## Calculated effective electron mass and minimum optical phonon frequency of crystals of space group P-6m2

For each of 11 crystals of space group P-6m2, the effective electron mass and minimum optical phonon frequency given in the table were obtained from LDA calculations carried out with CP2K 2026.2.

```
crystal	electron mass (mₑ)	min. optical phonon at Γ (cm⁻¹)
Ga2SeS	0.15	16.4
GaBP2	0.29	-220.3
GaInS2	0.15	20.7
MoTeSe	0.67	26.9
AlGaIn2O6	0.24	90.9
AlSe	0.72	20.2
B4PN3	0.08	-489.8
Y2ScAlO6	0.85	106.3
MoSeS	0.63	32.2
GaInSe2	0.07	12.8
GaSe	0.10	13.4
```

The effective electron mass ranges from 0.07 mₑ for GaInSe2 to 0.85 mₑ for Y2ScAlO6. A positive relation between minimum optical phonon frequency and effective electron mass is apparent. Crystals whose minimum optical phonon frequency is higher generally have a larger effective electron mass, though not in every case. An exception is AlGaIn2O6. Its minimum optical phonon frequency (90.9 cm⁻¹) is higher than that of AlSe (20.2 cm⁻¹), yet its effective electron mass, 0.24 mₑ, is smaller than the 0.72 mₑ of AlSe. Of the crystals in the table, 6 contain gallium. Their effective electron mass averages 0.17 mₑ, against 0.59 mₑ for the others. A negative frequency in the phonon table should be read as an imaginary frequency. It signifies that the structure is unstable in this form.